We calculate the distance to the site's neighbours and density of states near the Fermi level of 14 point defects in crystals that contain nickel with PBE in the unnamed plane-wave code, and the following table reports the results.

```json
[
  {"crystal": "Ni", "crystal structure": "fcc", "defect": "C-doped, cell of 27 atoms", "mean distance to neighbours (Å)": 2.5530, "DOS within 0.4 eV of the Fermi level (states/eV per atom)": 1.47},
  {"crystal": "FeNi6Pt", "crystal structure": "P4/mmm", "defect": "Ir-doped, cell of 32 atoms", "mean distance to neighbours (Å)": 2.5575, "DOS within 0.4 eV of the Fermi level (states/eV per atom)": 1.21},
  {"crystal": "Co2NiRh", "crystal structure": "Pmm2", "defect": "6.25% Ru", "mean distance to neighbours (Å)": 2.5896, "DOS within 0.4 eV of the Fermi level (states/eV per atom)": 1.18},
  {"crystal": "Zr2Ni", "crystal structure": "I4/mcm", "defect": "Hf-doped, cell of 24 atoms", "mean distance to neighbours (Å)": 3.1547, "DOS within 0.4 eV of the Fermi level (states/eV per atom)": 1.17},
  {"crystal": "Fe3CoNiPd", "crystal structure": "Amm2", "defect": "25% Pt", "mean distance to neighbours (Å)": 2.6109, "DOS within 0.4 eV of the Fermi level (states/eV per atom)": 0.93},
  {"crystal": "Ti3Ni4", "crystal structure": "R-3", "defect": "12.5% Pt", "mean distance to neighbours (Å)": 2.5968, "DOS within 0.4 eV of the Fermi level (states/eV per atom)": 0.93},
  {"crystal": "Fe3CoNi3Pt5", "crystal structure": "P2/m", "defect": "8.33% Al", "mean distance to neighbours (Å)": 2.6729, "DOS within 0.4 eV of the Fermi level (states/eV per atom)": 0.82},
  {"crystal": "CrNiTe2", "crystal structure": "P-3m1", "defect": "8.33% Sb", "mean distance to neighbours (Å)": 2.7022, "DOS within 0.4 eV of the Fermi level (states/eV per atom)": 0.70},
  {"crystal": "ZnNiSe2", "crystal structure": "R-3m", "defect": "In-doped, −1.6% biaxial strain in the (0001) plane, cell of 28 atoms", "mean distance to neighbours (Å)": 2.8104, "DOS within 0.4 eV of the Fermi level (states/eV per atom)": 0.60},
  {"crystal": "AlNi", "crystal structure": "R-3m", "defect": "Co-doped, cell of 32 atoms", "mean distance to neighbours (Å)": 2.6129, "DOS within 0.4 eV of the Fermi level (states/eV per atom)": 0.55},
  {"crystal": "NiSi", "crystal structure": "Pnma", "defect": "12.5% Au", "mean distance to neighbours (Å)": 2.6202, "DOS within 0.4 eV of the Fermi level (states/eV per atom)": 0.33},
  {"crystal": "CoNiPt2Si4", "crystal structure": "Pm", "defect": "Au-doped, cell of 32 atoms", "mean distance to neighbours (Å)": 2.6616, "DOS within 0.4 eV of the Fermi level (states/eV per atom)": 0.31},
  {"crystal": "NiPdSi2", "crystal structure": "P2_1/m", "defect": "6.25% Ga", "mean distance to neighbours (Å)": 2.5721, "DOS within 0.4 eV of the Fermi level (states/eV per atom)": 0.31},
  {"crystal": "Co2NiSi6", "crystal structure": "I4/mmm", "defect": "Cu-doped, cell of 45 atoms", "mean distance to neighbours (Å)": 2.3959, "DOS within 0.4 eV of the Fermi level (states/eV per atom)": 0.23}
]
```

Among these crystals, Hf-doped Zr2Ni has the largest distance to the site's neighbours, 3.1547 Å, and Cu-doped Co2NiSi6 the smallest, 2.3959 Å. The density of states near the Fermi level does not follow the distance to the site's neighbours in any evident way here. C-doped Ni and NiPdSi2 with 6.25% Ga have nearly the same distance to the site's neighbours, 2.5530 Å and 2.5721 Å, yet their density of states near the Fermi level differs clearly: 1.47 states/eV per atom against 0.31 states/eV per atom.